**Crystals that contain nitrogen: band gap and mean nearest-neighbour distance**

The table lists the band gap and mean nearest-neighbour distance of 15 crystals that contain nitrogen. All values were calculated with r2SCAN+D3(BJ) in GPAW.

```
crystal            band gap (eV)  mean nearest-neighbour distance (Å)
B4SbN3 (P-6m2)              0.00                                 1.72
Ba2N (R-3m)                 0.00                                 2.76
ZnSiN2 (P-6m2)              0.00                                 1.80
BN (WC type)                0.00                                 1.80
ZnGeN2 (P-6m2)              0.00                                 1.86
In4PN3 (P-43m)              0.00                                 2.23
Al2In2SbN3 (P3m1)           0.00                                 2.07
AlN (WC type)               0.77                                 2.07
AlBAsN (P-6m2)              0.83                                 1.87
GaN (rock salt)             1.13                                 2.11
Ga3AlN4 (P-43m)             2.87                                 1.92
AlBN2 (P-6m2)               2.91                                 1.65
AlB3N4 (P-6m2)              2.95                                 1.56
AlN (wurtzite)              5.01                                 1.89
AlN (rock salt)             5.54                                 2.02
```

Here, knowing the band gap says little about the mean nearest-neighbour distance. For the 8 crystals that contain aluminium, the band gap averages 2.61 eV. The remaining crystals average 0.16 eV.